**Table of volume per atom and density for crystals that contain tellurium**

The table lists the volume per atom and density of 9 crystals that contain tellurium, calculated with PET-OMat-S in UPET. Mean atomic mass is determined by the formula and was not calculated.

| crystal | structure | volume per atom (Å³) | mean atomic mass (u) | density (g/cm³) |
|---|---|---|---|---|
| CdHg5Te6 | C2 | 33.575 | 156.75 | 7.8 |
| CdPbTeS | P4/mmm | 28.818 | 119.82 | 6.9 |
| SmTe | P6_3/mmc | 38.458 | 138.98 | 6.0 |
| W2TeO9 | Cm | 15.375 | 53.27 | 5.8 |
| Ge4SnTe4S | Cm | 28.109 | 95.17 | 5.6 |
| Ge2As2Te4S | Cm | 28.292 | 93.06 | 5.5 |
| Cd3Te2S | P3m1 | 32.770 | 104.08 | 5.3 |
| MgSnTeS | P4/mmm | 26.110 | 75.67 | 4.8 |
| Mg3HgTe4 | P-43m | 35.120 | 97.99 | 4.6 |

Of all entries, SmTe has the largest volume per atom, at 38.458 Å³. W2TeO9 has the smallest, at 15.375 Å³. Where the mean atomic mass is higher, the volume per atom is mostly larger too. The trend does not hold for CdPbTeS against Mg3HgTe4. Although CdPbTeS has a higher mean atomic mass, 119.82 u compared with 97.99 u, its volume per atom of 28.818 Å³ is smaller than the 35.120 Å³ of Mg3HgTe4.